Progress table: band gap, mean nearest-neighbour distance and formation energy of crystals that contain oxygen

So far I have finished 12 crystals that contain oxygen. The table shows their band gap, mean nearest-neighbour distance and formation energy, all calculated with PBE in VASP 6.6.1. I expect these band gaps to be on the low side, since PBE usually gives band gaps smaller than measured.

| crystal | structure | band gap (eV) | mean nearest-neighbour distance (Å) | formation energy (eV/atom) |
|---|---|---|---|---|
| Si3GeC2S2O2 | P1 | 2.3 | 1.81 | -0.668 |
| SiGeS2O2 | Cmmm | 0.0 | 2.06 | -0.773 |
| Ir3WO8 | Cmmm | 0.0 | 1.98 | -1.088 |
| NiPO4 | P3_121 | 0.2 | 1.60 | -1.479 |
| MgZn3O4 | Pmm2 | 1.2 | 1.99 | -1.738 |
| CrW2MoO12 | I4/mmm | 0.0 | 1.85 | -1.823 |
| TaRuO4 | Cmmm | 0.0 | 2.01 | -1.910 |
| NbWO4 | Cmmm | 0.0 | 2.01 | -2.185 |
| Ba3SrI4O2 | Cm | 3.2 | 2.90 | -2.254 |
| LuGaO3 | R3c | 3.0 | 2.01 | -2.622 |
| ZrNb2O6 | Immm | 0.0 | 2.17 | -2.660 |
| SrHf2PbO6 | Pmm2 | 3.3 | 2.17 | -2.981 |

On the whole, a smaller mean nearest-neighbour distance is mostly found in the crystals whose formation energy is higher. The trend fails for SiGeS2O2 and CrW2MoO12. SiGeS2O2 leads in formation energy, -0.773 eV/atom to -1.823 eV/atom, and yet its mean nearest-neighbour distance of 2.06 Å is larger than the 1.85 Å of CrW2MoO12. Among these results, NiPO4 has the smallest mean nearest-neighbour distance (1.60 Å) and Ba3SrI4O2 the largest mean nearest-neighbour distance (2.90 Å).